The formation energy, band gap and effective electron mass of 9 crystals of space group P222_1 were calculated with PBEsol, using VASP 6.6.1, and are given in the table.

\begin{tabular}{lrrr}
\hline
crystal & formation energy (eV/atom) & band gap (eV) & electron mass (mₑ) \\
\hline
AlGaAg2S4 & -0.642 & 1.37 & 0.18 \\
Mg4HfTiSe8 & -1.165 & 0.61 & 0.94 \\
AlC2N & 0.369 & 0.48 & 0.55 \\
ZrHfSiO6 & -3.130 & 4.72 & 0.60 \\
MgZnCd2Te4 & -0.487 & 1.14 & 0.09 \\
Sc2CuAgS4 & -1.133 & 1.25 & 0.90 \\
Li2ScInS4 & -1.263 & 2.64 & 0.50 \\
Al2AgAuS4 & -0.682 & 1.21 & 0.18 \\
HfSi2GeO8 & -2.633 & 3.56 & 0.43 \\
\hline
\end{tabular}

- Formation energy tends to be lower where band gap is larger.
- Compare AlGaAg2S4 and Mg4HfTiSe8. AlGaAg2S4 has a larger band gap (1.37 eV vs 0.61 eV), but its formation energy is higher: −0.642 eV/atom vs −1.165 eV/atom.
- The formation energy of AlC2N, 0.369 eV/atom, is the highest in the table. That of ZrHfSiO6, −3.130 eV/atom, is the lowest.